For 10 crystals that contain oxygen, the table shows the effective hole mass and effective electron mass. These were obtained from BLYP calculations in VASP. All structures had first been relaxed with PBEsol. The column with the mean atomic mass is not a computed result. It is derived from the formula.

| crystal | structure | hole mass (mₑ) | electron mass (mₑ) | mean atomic mass (u) |
|---|---|---|---|---|
| Si3GeO8 | P3m1 | 1.832 | 0.590 | 24 |
| ZrSi3O8 | P3m1 | 1.721 | 0.707 | 25 |
| Si3SnO8 | P3m1 | 2.198 | 0.800 | 28 |
| Zn2Al3InO8 | R-3m | 1.808 | 0.322 | 32 |
| Ga2O3 | R-3c | 1.440 | 0.239 | 37 |
| HfTiSiGeO8 | Pm | 1.790 | 1.047 | 38 |
| YZnGaO4 | R3m | 1.711 | 0.368 | 41 |
| MgCdO2 | P-4m2 | 0.710 | 0.242 | 42 |
| CaTeO3 | P2_1/m | 6.440 | 1.041 | 43 |
| MgZnCd2O4 | P-4m2 | 0.436 | 0.150 | 47 |

At the top of the range in effective hole mass stands CaTeO3, with 6.440 mₑ. At the bottom stands MgZnCd2O4, with 0.436 mₑ. Crystals with a larger effective electron mass mostly have a larger effective hole mass as well. There are exceptions. ZrSi3O8 and Zn2Al3InO8 go against this tendency. The effective electron mass of ZrSi3O8 is larger, 0.707 mₑ against 0.322 mₑ. Yet its effective hole mass is smaller, 1.721 mₑ against 1.808 mₑ. Compare HfTiSiGeO8 with CaTeO3. Their values of effective electron mass are close, at 1.047 mₑ and 1.041 mₑ. Their values of effective hole mass are not: 1.790 mₑ and 6.440 mₑ.